## Point defects in crystals that contain arsenic: maximum gap near the Fermi level, distance to the site's neighbours and change in volume per atom

The following table collects the calculated maximum gap near the Fermi level, distance to the site's neighbours and change in volume per atom of 20 point defects in crystals that contain arsenic. The calculations were carried out in the unnamed code at the r2SCAN level.

\begin{tabular}{lrrrrr}
\hline
crystal & crystal structure & defect & max. gap near the Fermi level (eV) & mean distance to neighbours (Å) & change in volume (\%) \\
\hline
MgGeAs2 & I-42d & Ni-doped, cell of 32 atoms & 0.7 & 2.28 & -1.4 \\
Al4In3As7 & R3m & P-doped, cell of 42 atoms & 1.2 & 2.43 & -0.5 \\
LiAsSe2 & C2/m & P-doped, cell of 32 atoms & 0.5 & 2.33 & -0.4 \\
GaInAsP & Cm & Hg-doped, cell of 36 atoms & 0.7 & 2.54 & -0.3 \\
Ga2AsP & Pm & Si-doped, cell of 24 atoms & 1.2 & 2.39 & -0.3 \\
AlAs & zinc blende & Re-doped, cell of 54 atoms & 0.6 & 2.42 & 0.0 \\
BaNi2As2O8 & R-3 & Ge-doped, cell of 52 atoms & 2.4 & 1.77 & 0.3 \\
GaAs & wurtzite & Ag-doped, cell of 36 atoms & 0.7 & 2.52 & 0.5 \\
Al3In5As4P4 & Cm & Sn-doped, cell of 32 atoms & 1.0 & 2.61 & 0.5 \\
Zn2SiGeAs4 & I-4 & Al-doped, cell of 32 atoms & 1.0 & 2.44 & 0.5 \\
In2AsP & R3m & S-doped, cell of 28 atoms & 0.5 & 2.65 & 0.6 \\
Cd2Si2As3P & C2 & S-doped, cell of 32 atoms & 1.1 & 2.51 & 0.8 \\
Cd2Sn2AsP3 & C2 & In-doped, cell of 32 atoms & 0.4 & 2.61 & 1.1 \\
Ga3InAs4 & Amm2 & Sn-doped, cell of 32 atoms & 0.4 & 2.61 & 1.1 \\
Ag3AsS4 & Pmn2\_1 & 12.5\% Bi & 0.4 & 2.49 & 1.2 \\
ZnCdSi2As4 & I-4 & Tl-doped, cell of 40 atoms & 1.1 & 2.72 & 1.3 \\
Al3As2P & P3m1 & Ge-doped, cell of 24 atoms & 1.4 & 2.46 & 1.4 \\
MgSnAsP & I2\_12\_12\_1 & Ca-doped, cell of 40 atoms & 1.4 & 2.79 & 1.5 \\
Al4As3P & P-43m & 8.33\% Sn & 1.0 & 2.60 & 1.8 \\
BaZnAsF & P4/nmm & 25\% Te & 0.3 & 2.82 & 4.2 \\
\hline
\end{tabular}

Of all crystals listed, BaZnAsF with 25% Te has the largest change in volume per atom (4.2 %) and Ni-doped MgGeAs2 the smallest (-1.4 %). A larger change in volume per atom goes, as a rule, with a larger distance to the site's neighbours. An exception is Ge-doped Al3As2P compared with Sn-doped Al3In5As4P4. Although Ge-doped Al3As2P has the larger change in volume per atom, 1.4 % against 0.5 %, its distance to the site's neighbours of 2.46 Å is smaller than the 2.61 Å of Sn-doped Al3In5As4P4. A mean change in volume per atom of 2.0 % is found for the 3 crystals that contain zinc, and one of 0.5 % for the rest.